**Crystals of space group P-6: formation energies**

The following table contains calculated formation energies for 17 crystals of space group P-6. The calculations used PBEsol as implemented in VASP. The mean atomic mass given in the table derives from the formula alone.

```
crystal      mean atomic mass (u)  formation energy (eV/atom)
Y6FeCu3                        78                      -0.031
TaWMoN3                        84                      -0.583
TaNbP2                         84                      -0.455
Si3Pb3P8                       68                       0.328
ZrNbN2                         53                      -1.474
Na3Sc3Ga2N6                    31                      -0.610
Ti3Cr2MoN6                     36                      -1.051
Ta3VW2C6                       86                      -0.021
Ti3Ir3Si2Ge                    94                      -0.941
NaMgPt4                       138                      -0.288
Hf6FeTeS                      143                      -0.618
Ta3Al3As8                      87                       0.096
Al3As8P3                       55                       0.141
Hf3Ru3As2P                    113                      -0.938
MgAuPt4                       167                      -0.315
La2Br3F3                       72                      -3.115
Pt4SiGe                       147                      -0.522
```

The mean atomic mass does not vary in any consistent way with the formation energy among these crystals.